For 12 oxygen interstitials in crystals that contain oxygen, the maximum shift of a host atom and gap between filled and empty levels come from calculations with PBEsol in VASP 6.6.1. The table collects them.

\begin{tabular}{lrrrr}
\hline
crystal & crystal structure & defect & max. shift of a host atom (Å) & gap between filled and empty levels (eV) \\
\hline
SiGe2SnO8 & C2/m & O interstitial, cell of 37 atoms & 0.95 & 2.1 \\
Li8TiO6 & P6\_3cm & O interstitial, cell of 31 atoms & 0.94 & 3.8 \\
SrSb2O6 & P-31m & O interstitial, cell of 28 atoms & 0.86 & 1.8 \\
Li2WO4 & spinel & O interstitial, cell of 29 atoms & 0.76 & 3.4 \\
ZrTi3O8 & Cm & O interstitial, cell of 37 atoms & 0.70 & 2.4 \\
Mg2SiSnO6 & R3 & O interstitial, cell of 41 atoms & 0.70 & 2.9 \\
SrSiO3 & cubic perovskite & O interstitial, cell of 41 atoms & 0.69 & 3.3 \\
KNbO3 & R3m & O interstitial, cell of 36 atoms & 0.67 & 1.8 \\
LiCu3O2 & R-3m & O interstitial, cell of 25 atoms & 0.61 & 0.1 \\
MgZnW2O8 & P2 & O interstitial, cell of 25 atoms & 0.60 & 2.6 \\
Na3ClO & Pm-3m & O interstitial, cell of 41 atoms & 0.37 & 0.0 \\
Al2O3 & C2/m & O interstitial, cell of 31 atoms & 0.33 & 3.5 \\
\hline
\end{tabular}

In this table, the maximum shift of a host atom and the gap between filled and empty levels show no clear relation. The maximum shift of a host atom is largest for the O interstitial in SiGe2SnO8 (0.95 Å) and smallest for the O interstitial in Al2O3 (0.33 Å).